### Band gaps in a set of crystals with the zinc-blende structure

For 12 crystals with the zinc-blende structure, the band gaps were obtained from LDA calculations carried out with ABINIT, and the results are collected in the following table. The underlying structures are those obtained from an earlier relaxation with r2SCAN. Unlike the other columns, the mean atomic mass is determined by the formula alone and was not calculated.

| crystal | mean atomic mass (u) | band gap (eV) |
|---|---|---|
| BN | 12.41 | 4.4 |
| BeS | 20.54 | 2.9 |
| GeC | 42.32 | 1.6 |
| GaP | 50.35 | 1.4 |
| YSb | 105.33 | 1.4 |
| SiC | 20.05 | 1.3 |
| SnC | 65.36 | 0.8 |
| PbS | 119.63 | 0.6 |
| SiSn | 73.40 | 0.4 |
| InP | 72.90 | 0.4 |
| InAs | 94.87 | 0.0 |
| HgS | 116.33 | 0.0 |

In the series SiC 1.3 eV, GeC 1.6 eV, SnC 0.8 eV, where a single element is replaced by the next one down its group, the band gap does not change in one direction throughout. A higher mean atomic mass is usually accompanied by a smaller band gap in this table. Not every crystal fits. YSb has a higher mean atomic mass than InP (105.33 u against 72.90 u), but a larger band gap (1.4 eV against 0.4 eV).

As is usual for LDA, the calculated band gaps are likely smaller than measured ones.